# Electron affinity, minimum direct gap and ionisation energy for a set of films that contain silicon

The table below lists the electron affinity, minimum direct gap and ionisation energy of 6 films that contain silicon. All values were calculated with PBE+D3(BJ) in VASP 6.6.1. The geometries entering these calculations come from a prior relaxation with LDA.

| crystal | crystal structure | film | electron affinity (eV) | minimum direct gap (eV) | ionisation energy (eV) |
|---|---|---|---|---|---|
| SiGe2C(11-20) | R3m | 3.5 Å | 4.1 | 1.0 | 4.8 |
| SiGeSn2(11-20) | R3m | 8.4 Å, H-capped | 3.7 | 1.0 | 4.5 |
| SiGe3(10-10) | P6_3mc | 6.8 Å, H-capped | 3.5 | 1.2 | 4.5 |
| SiC(110) | zinc blende | 7.7 Å, H-capped | 3.1 | 2.2 | 5.1 |
| Si2GeN4(010) | P2_1/m | 5.9 Å | 4.4 | 1.7 | 6.1 |
| MgSiO3(10-11) | R-3 | 7.8 Å | 2.2 | 3.3 | 5.4 |

In most cases, a higher ionisation energy goes together with a larger minimum direct gap. SiGe2C(11-20) is an exception to this trend: its ionisation energy is higher than that of SiGe3(10-10) (4.8 eV against 4.5 eV), yet its minimum direct gap is smaller (1.0 eV against 1.2 eV).